We calculated the bulk modulus, density, Poisson's ratio and elastic constant C11 of 14 crystals that contain bromine with PET-MAD-S 1.6, using UPET 0.3.1, and collected the results in the table below.

```
crystal           structure  bulk modulus (GPa)  density (g/cm³)  Poisson's ratio  C11 (GPa)
Cs2IBr               P4/mmm               12.67            4.402            0.224       27.3
K2PbBr6              P4/mnc               13.53            4.142            0.299       21.9
CsNaGeBr6             F-43m               14.65            3.659            0.310       28.5
Cs2SBrF6              Fm-3m               16.61            3.736            0.303       39.7
Tl3Br2Cl              P-6m2               18.83            6.234            0.334       23.1
Tl2BrCl                R-3m               19.56            6.177            0.372       27.1
CsPbBr3    cubic perovskite               19.90            4.600            0.316       44.3
CsGeI2Br             P4/mmm               20.67            4.571            0.260       44.2
NaLiBrCl                R3m               27.59            2.832            0.265       45.1
RbPb2PBr2             P-6m2               30.02            5.912            0.294       41.5
KSn2AsBr2             P-6m2               30.62            4.563            0.285       43.5
NaAgBr2                P3m1               31.40            4.785            0.330       48.3
Ca3AsBr3              Pm-3m               35.77            3.472            0.217       86.5
BaSrBrN                 R3m               43.05            4.918            0.261       75.3
```

- The highest elastic constant C11 in the table belongs to Ca3AsBr3 (86.5 GPa), and the lowest to K2PbBr6 (21.9 GPa).
- As a rule of thumb for this table, the higher the elastic constant C11, the higher the bulk modulus, although the trend is not strict.
- One exception is CsPbBr3 compared with RbPb2PBr2: CsPbBr3 has the higher elastic constant C11 of the two (44.3 GPa against 41.5 GPa), yet its bulk modulus is lower (19.90 GPa against 30.02 GPa).